For each of 6 crystals that contain silver, the table gives bulk modulus, formation energy and minimum optical phonon frequency. The values come from calculations with PET-OMAD-S, carried out in UPET.

```
crystal           bulk modulus (GPa)  formation energy (eV/atom)  min. optical phonon at Γ (cm⁻¹)
Li4Ag2PbBi (R3m)               43.54                     -0.3249                             34.4
ZnAg2GeTe4 (I-4)               46.67                     -0.1110                             28.8
ScAgTeS (Pmm2)                 53.21                     -0.9403                             66.5
CdAg5Pb2 (Pmm2)                66.27                      0.0528                             36.3
CuAg2Sn (P2_1/m)              100.13                      0.0000                             67.6
Ag2Mo3 (C2/m)                 210.33                      0.4606                             61.2
```

- Where the formation energy is higher, the bulk modulus is mostly higher as well.
- The tendency does not hold in every case. Compare Li4Ag2PbBi and ScAgTeS: the former has the higher formation energy (-0.3249 eV/atom against -0.9403 eV/atom), but its bulk modulus is lower (43.54 GPa against 53.21 GPa).
- The highest formation energy in the table belongs to Ag2Mo3 (0.4606 eV/atom), the lowest formation energy to ScAgTeS (-0.9403 eV/atom).